### Crystals of space group Immm: calculated volume per atom and formation energy

Listed below are the volume per atom and formation energy of 6 crystals of space group Immm, as calculated using r2SCAN and the unnamed code.

```
crystal,volume per atom (Å³),formation energy (eV/atom)
Zr4HfO10,10.945,-3.697
W3SnO8,11.470,-1.875
Th2CoN3,14.077,-1.439
Zr4HfS10,20.332,-1.515
Ga8Pb3,22.460,0.061
Zr4HfSe10,23.686,-1.195
```

For most of the crystals, a larger volume per atom goes together with a higher formation energy. An exception is Zr4HfS10: its volume per atom (20.332 Å³) is larger than that of Th2CoN3 (14.077 Å³), yet its formation energy (-1.515 eV/atom) is lower than that of Th2CoN3 (-1.439 eV/atom). Down the group, the volume per atom increases at each step: Zr4HfO10 10.945 Å³, Zr4HfS10 20.332 Å³, Zr4HfSe10 23.686 Å³.